**Calculated density and volume per atom of crystals of space group P6_3/mmc**

Listed below are 12 crystals of space group P6_3/mmc together with their density and volume per atom. These values were obtained from calculations with PET-OMat-S performed in UPET. The mean atomic mass given in the table was not a result of the calculations but followed directly from the chemical formula.

```
crystal,density (g/cm³),volume per atom (Å³),mean atomic mass (u)
WN2,12.07,9.718,70.6
WMoC2,11.97,10.533,76.0
ScTaN2,9.68,10.885,63.5
AlAuO2,9.29,11.437,64.0
Rh3W,14.28,14.322,123.1
Nb2VC,7.10,14.545,62.2
LaNiSnH2,7.14,14.800,63.7
Ag,10.04,17.832,107.9
LaCuPb,8.78,25.817,136.6
SmTe,6.00,38.458,139.0
CsCaBr3,3.42,40.071,82.5
Ba3BiP,5.06,42.826,130.4
```

On the whole, the volume per atom decreased as the density increased, so that crystals with a higher density mostly had a smaller volume per atom. An exception to this tendency was Rh3W: its density was higher than that of WMoC2 (14.28 g/cm³ against 11.97 g/cm³), yet its volume per atom was larger (14.322 Å³ against 10.533 Å³). Although Rh3W had the larger volume per atom, it was the denser of the two because its atoms were heavier on average, with a mean atomic mass of 123.1 u against 76.0 u for WMoC2.